## Crystals that contain oxygen: minimum direct gap, density and volume per atom

This log entry collects the minimum direct gap, density and volume per atom of 15 crystals that contain oxygen, calculated at the PBE level in SIESTA.

```
crystal	structure	minimum direct gap (eV)	density (g/cm³)	volume per atom (Å³)
LiTaO3	P6_322	3.23	7.788	10.1
ZnBe3SeO3	Pm	0.62	4.050	11.2
NbInO4	P-4m2	2.14	6.405	11.7
CsTi2InO6	P4/mmm	1.17	5.833	12.5
SiO2	P3_221	5.97	2.616	12.7
V2O5	Pmmn	2.13	3.242	13.3
TaNbAs2O10	Pm	1.16	5.025	13.8
W3MoO12	Amm2	0.24	6.049	14.4
Na2GeO3	Cmc2_1	3.09	3.165	14.6
Ca2SeSO6	Pmn2_1	4.14	3.235	14.7
SrWO4	I4_1/a	4.28	6.149	15.1
KNbO3	R-3	3.89	3.819	15.7
Y2O3	P4_2/mcm	0.57	4.609	16.3
CsAlO2	Fd-3m	4.23	4.577	17.4
Ba3CdP2O	P4/mmm	0.70	4.420	32.3
```

Plotted against each other, minimum direct gap and density scatter without a clear trend in this set. The largest minimum direct gap in the table belongs to SiO2 (5.97 eV), the smallest minimum direct gap to W3MoO12 (0.24 eV).

Not all of these crystals are known to be makeable, and calculations like these cannot tell. Some are paper crystals only.